For 10 crystals of space group Cm, the following table gives the minimum direct gaps as calculated with TPSS in VASP. The structures used here come from an earlier relaxation with PBEsol. The mean atomic mass is included for reference and follows from the formula alone.

```
crystal,mean atomic mass (u),minimum direct gap (eV)
Al4Sb3As,68.52,1.01
ZrTi3O8,30.23,2.71
MgHfAl4N6,32.90,3.89
MgZn2O3,33.84,1.62
GeSnTe2,111.63,0.30
Ge3SnTe4,105.88,0.23
Mg2Zn2SiGeO8,29.15,2.33
ZrTi2Pb3O9,63.50,2.59
YSc4InN6,38.97,1.17
MgZrAl4N6,25.62,3.59
```

As a rule of thumb, the minimum direct gap tends to be smaller where the mean atomic mass is higher. There are exceptions. Not all crystals follow this pattern. The mean atomic mass is higher for MgHfAl4N6 (32.90 u) than for Mg2Zn2SiGeO8 (29.15 u), whereas the minimum direct gap of MgHfAl4N6 (3.89 eV) is larger than that of Mg2Zn2SiGeO8 (2.33 eV).

Looking down the minimum direct gap column, the largest value belongs to MgHfAl4N6 (3.89 eV) and the smallest to Ge3SnTe4 (0.23 eV). On average, the minimum direct gap is 2.86 eV for the 4 crystals that contain magnesium and 1.33 eV for the rest. Calculations of this kind do not tell us whether all of these crystals can actually be made. Some of them exist only on paper.